**Crystals that contain phosphorus: maximum zone-centre phonon frequency without LO shift and volume per atom**

We report the maximum zone-centre phonon frequency without LO shift and volume per atom of 10 crystals that contain phosphorus, calculated at the MACE-MPA-0 level with MACE.

```
crystal            max. phonon at Γ, no LO shift (cm⁻¹)  volume per atom (Å³)
Cd2PI (P3m1)                                        294                 32.65
Ca2PbP2 (P-4m2)                                     234                 26.93
Al3Sb2As4P (Imm2)                                   374                 26.20
Ga2SbP (P3m1)                                       329                 25.50
Al2In3As2P3 (R3m)                                   409                 25.19
InBSbP (Pmm2)                                       474                 21.33
Sn3P2N2 (Pm)                                        666                 20.65
LiLaCdP2 (Pmmm)                                     333                 20.27
Al5AsP3N (R3m)                                      669                 19.07
B3AsPN (Cm)                                         814                 10.63
```

Crystals with a higher maximum zone-centre phonon frequency without LO shift tend to have a smaller volume per atom. This does not hold for Al2In3As2P3 and LiLaCdP2: Al2In3As2P3 has the higher maximum zone-centre phonon frequency without LO shift (409 cm⁻¹ against 333 cm⁻¹), but its volume per atom is larger (25.19 Å³ against 20.27 Å³). On average, maximum zone-centre phonon frequency without LO shift is 716 cm⁻¹ for the 3 crystals that contain nitrogen and 350 cm⁻¹ for the rest.